# Computed change in volume per atom, distance to the site's neighbours and substitution energy for point defects in crystals that contain germanium

Below are the change in volume per atom, distance to the site's neighbours and substitution energy of 19 point defects in crystals that contain germanium. All values come from calculations with PBE in GPAW.

| crystal | crystal structure | defect | change in volume (%) | mean distance to neighbours (Å) | substitution energy (eV) |
|---|---|---|---|---|---|
| Si3Ge | Imm2 | C-doped, cell of 32 atoms | −4.2 | 2.0559 | 1.757 |
| WSiGe | Cmcm | Sn-doped, cell of 36 atoms | 1.8 | 2.7777 | 1.697 |
| SiGe | P3m1 | Bi-doped, cell of 32 atoms | 2.6 | 2.6701 | 1.438 |
| Si5Ge | P3m1 | In-doped, cell of 36 atoms | 1.2 | 2.5468 | 1.099 |
| MoSiGe | I4mm | Sn-doped, cell of 27 atoms | 1.8 | 2.7557 | 1.023 |
| Si5Ge6Sn | P3m1 | B-doped, cell of 36 atoms | −2.6 | 2.1643 | 0.697 |
| TiPtGe | half-Heusler | Ni-doped, cell of 24 atoms | −1.8 | 2.4988 | 0.674 |
| Si5Ge3 | Pm | Al-doped, cell of 32 atoms | 0.9 | 2.4601 | 0.568 |
| Si11Ge | C2 | As-doped, cell of 36 atoms | 0.1 | 2.4508 | 0.516 |
| Si5Ge6Pb | P3m1 | As-doped, cell of 36 atoms | 0.2 | 2.4877 | 0.490 |
| NaGe3P3 | Pmc2_1 | S-doped, cell of 28 atoms | 0.4 | 2.4020 | 0.458 |
| Si8Ge3Sn | P3m1 | Al-doped, cell of 36 atoms | 0.6 | 2.4617 | 0.314 |
| Ge | Ia-3 | Si-doped, cell of 32 atoms | −0.6 | 2.4623 | 0.256 |
| Ge5Sn3 | R3 | Al-doped, cell of 32 atoms | 0.8 | 2.5930 | 0.004 |
| Si3Ge4Sn | R3m | Al-doped, cell of 32 atoms | 0.3 | 2.4718 | −0.103 |
| SrGe2 | CdI2 type | La-doped, cell of 27 atoms | −1.0 | 3.1633 | −0.209 |
| ZnGeAsP | R3m | Al-doped, cell of 28 atoms | 0.6 | 2.4300 | −0.569 |
| Ge3N4 | I-43d | O-doped, cell of 28 atoms | 1.9 | 1.9553 | −0.833 |
| Ge7C | P-43m | O-doped, cell of 32 atoms | 1.7 | 2.3413 | −2.292 |

No clear link between the distance to the site's neighbours and the change in volume per atom appears among these crystals. In-doped Si5Ge and Ni-doped TiPtGe have nearly the same distance to the site's neighbours (2.5468 Å and 2.4988 Å) but clearly different changes in volume per atom: 1.2 % and −1.8 %. Among these crystals, Bi-doped SiGe has the largest change in volume per atom, at 2.6 %, while C-doped Si3Ge has the smallest, at −4.2 %. Here every defect is neutral, and atoms are exchanged with the pure elements when the energies are computed.